On the effective hole mass and band gap of crystals that contain tantalum

For 10 crystals that contain tantalum, the table gives the effective hole mass and band gap as calculated with PBE in VASP 6.6.1. The mean atomic mass is not a result of the calculations but follows directly from the formula.

```
crystal              hole mass (mₑ)  band gap (eV)  mean atomic mass (u)
Ta2O5 (Cm)                     2.29          3.043                    63
Sc3TaO7 (Cmmm)                 0.71          2.688                    39
Li4TaNb3Ge4O20 (Pm)            2.56          3.503                    34
NaLiTa2O6 (R32)                2.36          2.953                    49
TaPb2BiO6 (I4/m)               0.46          1.471                    90
TaPb2BiO6 (Amm2)               0.67          1.841                    90
Ta2Mn2O7 (Fd-3m)               1.87          1.356                    53
TaAg2AsO6 (R-3)                1.85          1.310                    57
Y2TaNbO8 (Immm)                2.37          2.305                    48
ScTaPb2S6 (Pmma)               0.89          0.502                    83
```

The largest effective hole mass in the table belongs to Li4TaNb3Ge4O20, the smallest effective hole mass to TaPb2BiO6 (I4/m). In most cases, where the effective hole mass is larger, the mean atomic mass is lower. Ta2O5 and Sc3TaO7 go against this tendency: Ta2O5 has the larger effective hole mass of the two (2.29 mₑ against 0.71 mₑ), yet its mean atomic mass, 63 u, is higher than that of Sc3TaO7, 39 u. The mean effective hole mass is 0.67 mₑ for the 3 crystals that contain lead and 2.00 mₑ for the others.

Not all of the crystals considered here are known to be obtainable, since calculations of this kind cannot decide the question, and some exist only on paper.